## Results for films that contain iodine: ionisation energy, mean nearest-neighbour distance, electron affinity and band gap

Each row gives ionisation energy, mean nearest-neighbour distance, electron affinity and band gap for one of 6 films that contain iodine. The values come from LDA calculations in SIESTA.

| crystal | crystal structure | film | ionisation energy (eV) | mean nearest-neighbour distance (Å) | electron affinity (eV) | band gap (eV) |
|---|---|---|---|---|---|---|
| CsI(110) | – | 10 Å, Cs at the surface | 4.8 | 3.7461 | 1.41 | 3.401 |
| Cs5I2Cl3(110) | – | 14 Å, I at the surface | 5.0 | 3.4427 | 1.55 | 3.449 |
| CsRb2I3(110) | – | 10 Å, Rb at the surface | 5.0 | 3.6740 | 1.95 | 2.996 |
| CsK2I3(110) | – | 10 Å, K at the surface | 5.1 | 3.6097 | 2.27 | 2.822 |
| CsTl2I3(110) | – | 10 Å, Tl at the surface | 5.7 | 3.5596 | 4.02 | 1.671 |
| Hg2AsI(11-20) | R3m | 8.9 Å | 5.3 | 2.6315 | 4.18 | 1.141 |

Crystals with a larger electron affinity mostly have a higher ionisation energy as well. Hg2AsI(11-20) and CsTl2I3(110) go against this tendency. Hg2AsI(11-20) has the larger electron affinity of the two (4.18 eV against 4.02 eV). Yet its ionisation energy is lower: 5.3 eV against 5.7 eV. The highest ionisation energy is found for CsTl2I3(110), with 5.7 eV. The lowest is found for CsI(110), with 4.8 eV.